Crystals that contain germanium: minimum direct gaps

Here are 15 crystals that contain germanium. We calculated their minimum direct gaps with LDA, using FLEUR. One thing to know: the crystal structures came from an earlier relaxation with rev-vdW-DF2. One column doesn't come from the calculations: the mean atomic mass. You get that from the formula.

| crystal | structure | minimum direct gap (eV) | mean atomic mass (u) |
|---|---|---|---|
| ZnGeO2 | P4/nmm | 2.0 | 42.5 |
| GeO | Pmn2_1 | 1.9 | 44.3 |
| ScGe2SbS5 | P3m1 | 0.8 | 52.5 |
| Ge2SeS | P2_1/m | 1.0 | 64.1 |
| GaGe2BiS5 | P3m1 | 0.5 | 64.9 |
| Ge2IN | Pmn2_1 | 1.0 | 71.5 |
| GeSnSeS | Pmc2_1 | 0.8 | 75.6 |
| Ge2TeS | R3m | 0.6 | 76.2 |
| ScGe2SbSe5 | P3m1 | 0.6 | 78.5 |
| GeSnSe2 | Cmc2_1 | 0.3 | 87.3 |
| GeSnBi4S8 | C2/m | 0.5 | 91.7 |
| YGe2SbTe5 | P3m1 | 0.6 | 110.4 |
| Ge2BiAsTe5 | P3m1 | 0.4 | 118.6 |
| GeBi2Sb2Te7 | P3m1 | 0.2 | 135.6 |
| GeSnBi2Te5 | R3m | 0.4 | 138.6 |

Put the minimum direct gap next to the mean atomic mass. Mostly, when one goes up, the other goes down. The trend isn't perfect. Compare Ge2TeS with GaGe2BiS5. Minimum direct gap: 0.6 eV and 0.5 eV. Mean atomic mass: 76.2 u and 64.9 u. So Ge2TeS has the larger minimum direct gap, but its mean atomic mass is higher. For the minimum direct gap, the two ends are ZnGeO2 at 2.0 eV and GeBi2Sb2Te7 at 0.2 eV. Split the table. The 5 crystals that contain bismuth have a mean minimum direct gap of 0.4 eV. The others have 1.0 eV.